Table of lattice parameter a, formation energy and maximum atomic spin moment for crystals of space group P4/mmm that contain oxygen

Calculated with PBE in the unnamed code, the lattice parameter a, formation energy and maximum atomic spin moment of 12 crystals of space group P4/mmm that contain oxygen are collected in the table below.

| crystal | a (Å) | formation energy (eV/atom) | max. spin moment of an atom (μB) |
|---|---|---|---|
| Ba2TaRuO6 | 4.094 | −2.427 | 0.602 |
| Ru2SnPbO6 | 3.976 | −0.856 | 0.819 |
| Ba2VSbO6 | 4.082 | −2.277 | 1.111 |
| Ba2VPO6 | 3.939 | −2.260 | 1.256 |
| RbYCr2O6 | 3.896 | −2.178 | 1.604 |
| CsYCr2O6 | 3.964 | −2.075 | 1.634 |
| Ca4Mn2Al2O11 | 5.272 | −2.536 | 2.259 |
| Ca4Mn2In2O11 | 5.626 | −1.986 | 2.263 |
| Ca4Sc2Mn2O11 | 5.533 | −2.599 | 2.267 |
| Ca4Mn2Ga2O11 | 5.375 | −2.186 | 2.267 |
| BaCaMn2O6 | 5.465 | −2.168 | 2.390 |
| Ba2TiMnO6 | 5.600 | −2.634 | 2.408 |

The table shows a tendency for a larger lattice parameter a to go along with a larger maximum atomic spin moment. Not every pair follows this. For Ba2TaRuO6, the lattice parameter a is larger than for RbYCr2O6 (4.094 Å against 3.896 Å), but the maximum atomic spin moment is smaller (0.602 μB against 1.604 μB). A further exception is Ca4Mn2In2O11: its lattice parameter a of 5.626 Å is larger than the 5.465 Å of BaCaMn2O6, yet its maximum atomic spin moment, 2.263 μB, is smaller than that of BaCaMn2O6 (2.390 μB). The lattice parameter a of Ru2SnPbO6 is 3.976 Å, close to the 3.964 Å of CsYCr2O6, yet the maximum atomic spin moment is 0.819 μB against 1.634 μB. The series Ca4Mn2Al2O11 2.259 μB, Ca4Mn2Ga2O11 2.267 μB, Ca4Mn2In2O11 2.263 μB changes one element down a group, yet the maximum atomic spin moment does not move steadily either way.